**Values of work function and density of states near the Fermi level for sheets that contain sulfur**

For 12 sheets that contain sulfur, the table gives the work function and density of states near the Fermi level as calculated with PBEsol in GPAW. The calculations start from structures relaxed earlier with PBE.

```
crystal  work function (eV)  DOS within 0.2 eV of the Fermi level (states/eV per atom)
HfVS4                  5.90                                                       0.49
ZrTiVS6                5.92                                                       0.53
Hf2VS6                 5.96                                                       0.49
ZrVS4                  5.89                                                       0.56
ZrTiWS6                5.55                                                       0.59
Ti2SeS2                4.69                                                       0.79
Mn2SeS2                5.51                                                       0.48
NbS2                   5.36                                                       0.62
NbSn3S8                5.96                                                       0.36
VSnS4                  6.04                                                       0.43
Cr2SeS2                5.18                                                       0.69
TiVS4                  5.73                                                       0.58
```

The density of states near the Fermi level of Ti2SeS2, 0.79 states/eV per atom, is the highest in the table, and that of NbSn3S8, 0.36 states/eV per atom, is the lowest. A higher density of states near the Fermi level mostly goes with a smaller work function. The tendency does not hold for ZrTiVS6 and Mn2SeS2: the density of states near the Fermi level of ZrTiVS6 is higher (0.53 states/eV per atom against 0.48 states/eV per atom), but its work function, 5.92 eV, is larger than that of Mn2SeS2, 5.51 eV.